This table covers 12 crystals that contain yttrium. Their longitudinal speed of sound and formation energy were obtained from calculations with PBEsol in VASP 6.6.1.

\begin{tabular}{lrr}
\hline
crystal & longitudinal speed of sound (km/s) & formation energy (eV/atom) \\
\hline
YMg (CsCl type) & 4.543 & -0.100 \\
YScCu2 (Heusler) & 4.688 & -0.221 \\
Y3Zn2Ag (P4/mmm) & 4.242 & -0.358 \\
Y3Ag2Ir (P-3m1) & 4.078 & -0.517 \\
YGaInN3 (P3m1) & 6.136 & -0.571 \\
YPd2Si2 (I4/mmm) & 5.581 & -1.017 \\
YAgS2 (P3m1) & 4.488 & -1.368 \\
YScAl2N4 (C2/m) & 8.654 & -1.525 \\
YSc4InN6 (Cm) & 8.284 & -1.641 \\
Na2YS2F (Cmmm) & 5.686 & -1.970 \\
YGaO3 (P6\_3/mmc) & 6.987 & -2.835 \\
Y2TaNbO8 (P2) & 6.208 & -3.338 \\
\hline
\end{tabular}

A higher longitudinal speed of sound tends to go with a lower formation energy, although not in every case. One departure from the trend concerns YMg and Y3Ag2Ir. The longitudinal speed of sound is 4.543 km/s for YMg and 4.078 km/s for Y3Ag2Ir, while the formation energy is -0.100 eV/atom and -0.517 eV/atom respectively, so the formation energy of YMg is higher. The longitudinal speed of sound hardly distinguishes YGaInN3 from Y2TaNbO8, at 6.136 km/s and 6.208 km/s, whereas the formation energy differs clearly: -0.571 eV/atom against -3.338 eV/atom.